## Crystals that contain tungsten: calculated band gap, shear modulus, elastic constant C13 and density of states near the Fermi level

Using the unnamed code with PBE+D3(BJ), I calculated the band gap, shear modulus, elastic constant C13 and density of states near the Fermi level of 9 crystals that contain tungsten, as listed below.

\begin{tabular}{lrrrrr}
\hline
crystal & structure & band gap (eV) & shear modulus (GPa) & C13 (GPa) & DOS within 0.2 eV of the Fermi level (states/eV per atom) \\
\hline
WSnSeS3 & P3m1 & 0.00 & 21.72 & 24.27 & 0.3 \\
NbWTe2S2 & P-6m2 & 0.00 & 30.31 & 21.90 & 0.7 \\
WPI & P6\_3mc & 0.00 & 64.05 & 23.01 & 0.2 \\
WMoS2O2 & P-6m2 & 0.00 & 47.39 & 13.41 & 0.1 \\
ZrWTe2S2 & P-6m2 & 0.00 & 24.01 & 16.57 & 0.5 \\
NbWTe2S2 & P3m1 & 0.00 & 20.27 & 15.02 & 0.6 \\
ReWTeS3 & P3m1 & 0.00 & 41.43 & 19.39 & 0.3 \\
NbWSeS3 & P3m1 & 0.00 & 36.56 & 9.70 & 0.5 \\
TaWSe3S & P3m1 & 0.00 & 36.35 & 10.88 & 0.4 \\
\hline
\end{tabular}

There was a general tendency for a higher shear modulus to go with a lower density of states near the Fermi level. One exception was NbWSeS3: its shear modulus was higher than that of WSnSeS3 (36.56 GPa against 21.72 GPa), yet its density of states near the Fermi level was higher (0.5 states/eV per atom against 0.3 states/eV per atom). With PBE+D3(BJ), calculated band gaps tend to come out smaller than the measured values.